The table contains 9 crystals that contain selenium. For each crystal it shows the density, mean nearest-neighbour distance, formation energy and density of states near the Fermi level, calculated with PBEsol in GPAW.

| crystal | density (g/cm³) | mean nearest-neighbour distance (Å) | formation energy (eV/atom) | DOS within 0.2 eV of the Fermi level (states/eV per atom) |
|---|---|---|---|---|
| Cu3Se2 (P4mm) | 7.1 | 2.432 | -0.1001 | 0.5 |
| Ti2SeS (Pmc2_1) | 5.4 | 2.448 | -1.3593 | 0.5 |
| GaAuSe2 (P3m1) | 7.0 | 2.480 | -0.1899 | 0.3 |
| PtTeSe (P3m1) | 10.2 | 2.599 | -0.4073 | 0.3 |
| GaAgTeSe (Fmmm) | 6.9 | 2.634 | -0.1611 | 0.1 |
| Au3Se2 (P4mm) | 11.9 | 2.657 | 0.2129 | 0.5 |
| ScSe (rock salt) | 5.3 | 2.696 | -1.6846 | 0.6 |
| Cd4TeSeS2 (Pmmm) | 6.8 | 2.761 | -0.4032 | 0.2 |
| GaIn3Se4 (Cmmm) | 6.5 | 2.855 | -0.4290 | 0.4 |

The table shows a tendency for the density to increase with the formation energy. Some crystals do not fit this tendency. GaAgTeSe and PtTeSe do not follow this tendency. GaAgTeSe has the higher formation energy (-0.1611 eV/atom against -0.4073 eV/atom), but its density is lower (6.9 g/cm³ against 10.2 g/cm³).